# Calculated defect formation energy, maximum shift of a host atom and outward shift of the neighbours for point defects in crystals that contain tellurium

Listed below are 6 point defects in crystals that contain tellurium with their defect formation energy, maximum shift of a host atom and outward shift of the neighbours, all calculated in VASP 6.6.1 with PBEsol.

| crystal | crystal structure | defect | defect formation energy (eV) | max. shift of a host atom (Å) | mean outward shift of neighbours (Å) |
|---|---|---|---|---|---|
| BaSrMgTeO6 | F-43m | Mg vacancy, cell of 39 atoms | 8.4 | 0.17 | 0.05 |
| Hg3Te2Br2 | I2_13 | Br vacancy, cell of 27 atoms | 1.9 | 0.46 | 0.46 |
| BiSb3Te6 | – | Sb vacancy (site 3 of 3), sheet, cell of 19 atoms | 1.8 | 1.91 | 0.08 |
| BiSbTe2Se | P1 | Bi-on-Se antisite (3-fold site), cell of 30 atoms | 0.9 | 0.17 | -0.03 |
| Sb4Te3Se3 | C2/m | Te-on-Sb antisite (next to 2 Se and 4 Te), cell of 30 atoms | 0.8 | 0.11 | 0.03 |
| Al2TeC | R3m | C vacancy, cell of 27 atoms | 0.8 | 0.72 | 0.12 |

Crystals with a larger outward shift of the neighbours tend to have a larger maximum shift of a host atom, though not in every case. The Br vacancy in Hg3Te2Br2 runs against this: its outward shift of the neighbours is larger than that of the Sb vacancy in BiSb3Te6 (0.46 Å against 0.08 Å), yet its maximum shift of a host atom is smaller (0.46 Å against 1.91 Å). The Sb vacancy in BiSb3Te6 has the largest maximum shift of a host atom in the table (1.91 Å). The smallest belongs to the Te-on-Sb antisite in Sb4Te3Se3 (0.11 Å).

All defects are treated as neutral. Their energies refer to atoms exchanged with the pure elements.